Below you'll find Fermi velocity, density of states near the Fermi level and maximum zone-centre phonon frequency without LO shift for 16 crystals that contain silver. These are calculated values (PBEsol, run in VASP).

```
crystal	mean Fermi velocity (×10⁵ m/s)	DOS within 0.2 eV of the Fermi level (states/eV per atom)	max. phonon at Γ, no LO shift (cm⁻¹)
Cd2AgAu (Heusler)	14.598	0.2	133.28
MgZnAg2 (Heusler)	13.422	0.3	248.43
LiGa2Ag (Heusler)	11.684	0.3	298.34
Ag3Bi (Cu3Au type)	11.020	0.3	126.99
ZnAgH2 (P4/mmm)	10.403	0.2	1737.66
ZnAgSb (half-Heusler)	10.010	0.3	149.11
Cu2AgGe (Heusler)	9.952	0.2	174.73
AgAu2Sn (F-43m)	9.328	0.3	122.36
MnAg2Sn (Heusler)	6.999	0.3	148.31
SrIn2Ag (P4/mmm)	6.878	0.4	136.70
MnAg2Si (Heusler)	6.644	0.3	188.12
YCdAg2 (Heusler)	5.178	0.7	166.73
AgRu2W (Heusler)	3.309	0.9	229.63
ZnAgN (half-Heusler)	3.018	0.2	141.13
Zr3Ag (I4/mmm)	2.881	1.1	192.69
AgInTe2 (P3m1)	2.867	0.2	180.07
```

ZnAgH2 has the highest maximum zone-centre phonon frequency without LO shift in the table (1737.66 cm⁻¹), and AgAu2Sn has the lowest maximum zone-centre phonon frequency without LO shift (122.36 cm⁻¹). The density of states near the Fermi level and the maximum zone-centre phonon frequency without LO shift don't appear to be related in any obvious way here. Averaged over the 4 crystals that contain zinc, the maximum zone-centre phonon frequency without LO shift is 569.08 cm⁻¹, compared with 174.83 cm⁻¹ for the others.